### Change in volume per atom and distance to the site's neighbours, calculated for sulfur-doped crystals

Below are 17 sulfur-doped crystals with their change in volume per atom and distance to the site's neighbours. All values were calculated with PBEsol using VASP 6.6.1.

| crystal | crystal structure | defect | change in volume (%) | mean distance to neighbours (Å) |
|---|---|---|---|---|
| Mg2TeSe | Pmn2_1 | S-doped, cell of 32 atoms | −2.43 | 2.476 |
| AlGaInSb3 | P3m1 | S-doped, cell of 24 atoms | −1.70 | 2.536 |
| K2OsBr6 | Fm-3m | S-doped, cell of 36 atoms | −1.46 | 2.114 |
| TlNi2Se2 | I4/mmm | S-doped, cell of 25 atoms | −0.94 | 2.187 |
| SiGe | P3m1 | S-doped, cell of 24 atoms | −0.90 | 2.415 |
| CdSe | wurtzite | S-doped, cell of 36 atoms | −0.70 | 2.545 |
| TaNbP2 | Cm | S-doped, cell of 24 atoms | −0.35 | 2.512 |
| Se | P3_121 | S-doped, cell of 27 atoms | −0.16 | 2.281 |
| ZnSiBiAs | R3m | S-doped, cell of 28 atoms | −0.06 | 2.397 |
| In4As3P | Pmm2 | S-doped, cell of 32 atoms | 0.47 | 2.646 |
| AlGa2AsP2 | P3m1 | S-doped, cell of 24 atoms | 0.72 | 2.459 |
| MnF2 | P4_2/mnm | S-doped, cell of 24 atoms | 1.35 | 2.250 |
| InN | Cmc2_1 | S-doped, −2.25% biaxial strain in the (11-20) plane, cell of 32 atoms | 2.31 | 2.487 |
| AlIn5N6 | P3m1 | S-doped, cell of 36 atoms | 3.26 | 2.498 |
| Sr2TaAlO6 | Fm-3m | S-doped, cell of 40 atoms | 3.65 | 2.230 |
| YInN2 | R-3m | S-doped, cell of 28 atoms | 3.87 | 2.599 |
| Si5GeN8 | R-3m | S-doped, cell of 28 atoms | 5.13 | 2.194 |

The data show no evident relation between the distance to the site's neighbours and the change in volume per atom. The mean change in volume per atom is 3.64 % over the 4 crystals that contain nitrogen and −0.19 % over the remainder. The largest change in volume per atom belongs to S-doped Si5GeN8 and the smallest change in volume per atom to S-doped Mg2TeSe.